The following table gathers 9 crystals of four elements, together with their maximum atomic spin moments as calculated at the PW91+U level in VASP 6.6.1. All calculations start from structures that were relaxed with PBE in a previous step. The column with the mean atomic mass is derived from the formula and does not come from the calculations.

| crystal | structure | mean atomic mass (u) | max. spin moment of an atom (μB) |
|---|---|---|---|
| Ca2LaFeO6 | R-3 | 37.1 | 2.938 |
| Ba2LaFeO6 | Fm-3m | 56.5 | 2.922 |
| KGdIr2Se6 | P4/mmm | 105.5 | 6.879 |
| LaGdPt2Bi2 | P-4m2 | 184.0 | 6.901 |
| Sr2LaFeO6 | R-3 | 46.6 | 2.946 |
| LaGd3Pt4Bi4 | P-43m | 185.6 | 6.897 |
| La3GdPt4Bi4 | P-43m | 182.5 | 6.904 |
| KGdIr2S6 | P4/mmm | 77.3 | 6.864 |
| Sr2NiTeO6 | I4/m | 45.8 | 1.782 |

Of all the crystals here, La3GdPt4Bi4 has the largest maximum atomic spin moment (6.904 μB), while Sr2NiTeO6 has the smallest (1.782 μB). There is a general tendency in the table for the mean atomic mass to increase as the maximum atomic spin moment increases. Contrary to this tendency, La3GdPt4Bi4 has a larger maximum atomic spin moment than LaGd3Pt4Bi4 (6.904 μB against 6.897 μB), while its mean atomic mass is lower (182.5 u against 185.6 u). Averaged over the 4 crystals that contain oxygen, the maximum atomic spin moment comes to 2.647 μB, compared with 6.889 μB for the rest of the table.